Below are AM05 values of band gaps for 12 crystals that contain scandium, obtained with SIESTA 5.4.2. Before these calculations, each structure was relaxed with PBE. The column of mean atomic mass follows directly from each formula.

```
crystal                     mean atomic mass (u)  band gap (eV)
Na3ScCl6 (P2_1/c)                          32.66          3.944
Ca2ScTaO6 (I4/m)                           40.21          3.538
YScNb2O8 (P1)                              37.31          2.693
Sc3AlGa2N6 (P3m1)                          32.11          2.581
LaScTiSnO6 (F-43m)                         44.64          2.334
ScInN2 (P4/nmm)                            46.95          0.484
Sc3Al2InN6 (P4mm)                          32.31          0.351
Sr2ScRuO6 (R-3)                            41.73          0.000
ScPt3 (Cu3Au type)                        157.55          0.000
ScZn3 (P6_3/mmc)                           60.27          0.000
ScGaAu (P6_3mc)                           103.88          0.000
ScFeTe3 (cubic perovskite)                 96.72          0.000
```

Despite similar mean atomic masses, 32.66 u and 32.31 u, the band gap of Na3ScCl6 (3.944 eV) differs clearly from that of Sc3Al2InN6 (0.351 eV). Crystals with a higher mean atomic mass mostly have a smaller band gap. Counter to this, the band gap of Ca2ScTaO6 (3.538 eV) is larger than that of Sc3Al2InN6 (0.351 eV), although Ca2ScTaO6 has the higher mean atomic mass (40.21 u against 32.31 u). Such calculations do not show whether all of these crystals can be made, and some exist only on paper.